Using UPET at the PET-OMAD-S level, the distance to the site's neighbours and change in volume per atom were computed for 9 point defects in crystals that contain antimony, and the table below reports them.

\begin{tabular}{lrrrr}
\hline
crystal & crystal structure & defect & mean distance to neighbours (Å) & change in volume (\%) \\
\hline
In2SbP & R3m & 25\% S & 2.71 & 1.56 \\
Ga4SnSb2Te & I-42m & Hg-doped, cell of 32 atoms & 2.76 & 0.94 \\
LaAgSb2 & P4/nmm & 6.25\% Bi & 2.94 & 0.32 \\
B2SbAs & P-4m2 & 10\% Ge & 2.11 & -0.06 \\
Zr5Sb4 & P6\_3/mcm & 10\% Hf & 2.97 & -0.18 \\
Cu2Sb & P4/nmm & 12.5\% Sn & 2.74 & -0.37 \\
GaInSb2 & P3m1 & 12.5\% Se & 2.71 & -0.73 \\
GaSb & zinc blende & 12.5\% Se & 2.64 & -1.17 \\
NbSb2 & C2/m & 25\% W & 2.89 & -1.47 \\
\hline
\end{tabular}

Of the crystals in the table, In2SbP with 25% S has the largest change in volume per atom, at 1.56 %, and NbSb2 with 25% W the smallest change in volume per atom, at -1.47 %. No clear connection between the change in volume per atom and the distance to the site's neighbours can be seen in these results.